Single layers: electron affinity, band gap and ionisation energy

Collected here are 8 single layers together with their electron affinity, band gap and ionisation energy, as calculated in GPAW with SCAN. The calculations use crystal structures that had already been relaxed with another method, r2SCAN+D3(BJ).

```
crystal   electron affinity (eV)  band gap (eV)  ionisation energy (eV)
MoS2                        4.44           1.75                    6.19
GaS                         3.68           2.81                    6.49
WMoTe2S2                    3.84           1.39                    5.24
Sn3Se2S4                    5.18           1.61                    6.79
InTe                        3.81           1.81                    5.62
GaTeCl                      4.18           2.64                    6.82
CdCl2                       3.76           4.61                    8.37
Sb2TeSe2                    4.72           0.92                    5.64
```

Crystals with a larger band gap tend to have a smaller electron affinity. One exception is MoS2, which has a larger band gap than WMoTe2S2 (1.75 eV against 1.39 eV) but a larger electron affinity (4.44 eV against 3.84 eV).